Using MACE-MPA-0 in MACE, we calculate the volume per atom, elastic constant C33, shear modulus and elastic constant C12 for each of 16 crystals of three elements. The table shows the values.

\begin{tabular}{lrrrr}
\hline
crystal & volume per atom (Å³) & C33 (GPa) & shear modulus (GPa) & C12 (GPa) \\
\hline
Ta2NbN3 (R32) & 10.91 & 770.4 & 172.16 & 285.64 \\
ZrHfN2 (P4/mmm) & 11.94 & 507.8 & 124.38 & 224.87 \\
TaCo3Ru2 (P3m1) & 13.19 & 353.1 & 71.31 & 182.47 \\
Hf2V3N5 (R-3m) & 9.93 & 424.6 & 119.26 & 167.84 \\
Zr5CN4 (I4/m) & 12.37 & 503.0 & 149.63 & 136.56 \\
Al3FePt4 (P3m1) & 14.75 & 328.8 & 50.73 & 133.01 \\
CdRe3Ge2 (P6/mmm) & 18.20 & 242.9 & 55.65 & 125.71 \\
WMoSi4 (I4\_1/amd) & 13.54 & 574.3 & 188.28 & 120.07 \\
MgCo6Si6 (P6/mmm) & 11.94 & 435.4 & 91.16 & 112.53 \\
CoNi2Pt (P4mm) & 12.34 & 290.2 & 99.24 & 107.83 \\
Fe2NiCu (P4/mmm) & 11.70 & 260.8 & 71.27 & 74.70 \\
AlInNi2 (P4/mmm) & 13.90 & 165.9 & 47.25 & 66.61 \\
ZnHg3S4 (P6\_3mc) & 25.11 & 93.3 & 17.25 & 43.41 \\
Al4CuRh (P4/mmm) & 16.61 & 241.0 & 53.32 & 42.24 \\
Al4NiCu (P4/mmm) & 15.76 & 200.4 & 51.27 & 38.39 \\
NbAlTe2 (P-3m1) & 24.25 & 27.9 & 25.22 & 16.45 \\
\hline
\end{tabular}

Of all entries, Ta2NbN3 shows the highest elastic constant C33 (770.4 GPa) and NbAlTe2 the lowest elastic constant C33 (27.9 GPa). In most cases, a higher elastic constant C33 goes with a higher shear modulus. Al3FePt4 and CdRe3Ge2 go against this tendency: Al3FePt4 has the higher elastic constant C33 (328.8 GPa against 242.9 GPa), yet its shear modulus is lower, 50.73 GPa against 55.65 GPa. The 4 crystals that contain nitrogen have a mean elastic constant C33 of 551.5 GPa, the others one of 267.8 GPa.